## Static permittivity, minimum optical phonon frequency and band gap computed for crystals of three elements

The table lists static permittivity, minimum optical phonon frequency and band gap for 8 crystals of three elements, calculated with GAM in VASP 6.6.1.

```
crystal   structure  static relative permittivity  min. optical phonon at Γ (cm⁻¹)  band gap (eV)
SrCa2Te3      P-3m1                          14.7                             57.6            1.8
SrCa2Se3      P-3m1                          13.8                             70.3            2.3
SrCa2S3       P-3m1                          12.8                             95.3            2.7
AgPN2         I-42d                          12.0                             91.3            2.1
CuPN2         I-42d                          11.5                             95.1            2.2
AlAgO2     P6_3/mmc                          11.1                             47.8            1.5
AlCuS2     P6_3/mmc                          11.0                             28.1            1.9
NaPN2         I-42d                           9.9                            140.9            4.9
```

Of all entries, NaPN2 has the largest band gap, 4.9 eV, and AlAgO2 the smallest, 1.5 eV. In general, where the band gap is larger, the minimum optical phonon frequency is higher too.

The tendency does not hold for SrCa2Se3 compared with AgPN2. Although the band gap of SrCa2Se3 is larger (2.3 eV against 2.1 eV), its minimum optical phonon frequency, 70.3 cm⁻¹, is lower than the 91.3 cm⁻¹ of AgPN2. The 3 crystals that contain phosphorus have a mean band gap of 3.1 eV. The others have a mean of 2.0 eV. Going down the group in the series SrCa2S3 2.7 eV, SrCa2Se3 2.3 eV, SrCa2Te3 1.8 eV, the band gap decreases monotonically.